For 9 crystals of space group Pnma we calculated the formation energy, volume per atom, band gap and density with HSE06, using the unnamed code. The results are collected in the table below.

```json
[
  {"crystal": "YScO3", "formation energy (eV/atom)": -3.72, "volume per atom (Å³)": 12.197, "band gap (eV)": 6.37, "density (g/cm³)": 4.95},
  {"crystal": "HfO2", "formation energy (eV/atom)": -3.51, "volume per atom (Å³)": 9.895, "band gap (eV)": 5.01, "density (g/cm³)": 11.78},
  {"crystal": "CsSnCl3", "formation energy (eV/atom)": -1.51, "volume per atom (Å³)": 33.522, "band gap (eV)": 3.89, "density (g/cm³)": 3.55},
  {"crystal": "CsPbBr3", "formation energy (eV/atom)": -1.46, "volume per atom (Å³)": 39.588, "band gap (eV)": 3.71, "density (g/cm³)": 4.86},
  {"crystal": "CsSnBr3", "formation energy (eV/atom)": -1.34, "volume per atom (Å³)": 38.500, "band gap (eV)": 3.18, "density (g/cm³)": 4.24},
  {"crystal": "CsGeBr3", "formation energy (eV/atom)": -1.20, "volume per atom (Å³)": 35.589, "band gap (eV)": 3.34, "density (g/cm³)": 4.16},
  {"crystal": "ZrRuSi", "formation energy (eV/atom)": -1.11, "volume per atom (Å³)": 15.970, "band gap (eV)": 0.00, "density (g/cm³)": 7.64},
  {"crystal": "PtSi", "formation energy (eV/atom)": -0.80, "volume per atom (Å³)": 14.923, "band gap (eV)": 0.00, "density (g/cm³)": 12.42},
  {"crystal": "PdGe", "formation energy (eV/atom)": -0.57, "volume per atom (Å³)": 16.003, "band gap (eV)": 0.00, "density (g/cm³)": 9.29}
]
```

The table shows an inverse tendency between volume per atom and density. A larger volume per atom mostly comes with a lower density. A counterexample: CsPbBr3 (volume per atom 39.588 Å³, density 4.86 g/cm³) and CsSnCl3 (volume per atom 33.522 Å³, density 3.55 g/cm³). The volume per atom of CsPbBr3 is larger, yet its density is higher. Density equals mean atomic mass divided by volume per atom. For CsPbBr3 the volume per atom is larger than for CsSnCl3, but the mean atomic mass is 116.0 u against 71.6 u. The heavier atoms are enough to make CsPbBr3 the denser crystal. Averaged over the 4 crystals that contain caesium, the volume per atom is 36.800 Å³, compared with 13.798 Å³ for the remaining crystals. A clean group trend appears in CsGeBr3 35.589 Å³, CsSnBr3 38.500 Å³, CsPbBr3 39.588 Å³: as one element moves down its group, the volume per atom rises step by step. The largest volume per atom in the table belongs to CsPbBr3, and the smallest volume per atom belongs to HfO2.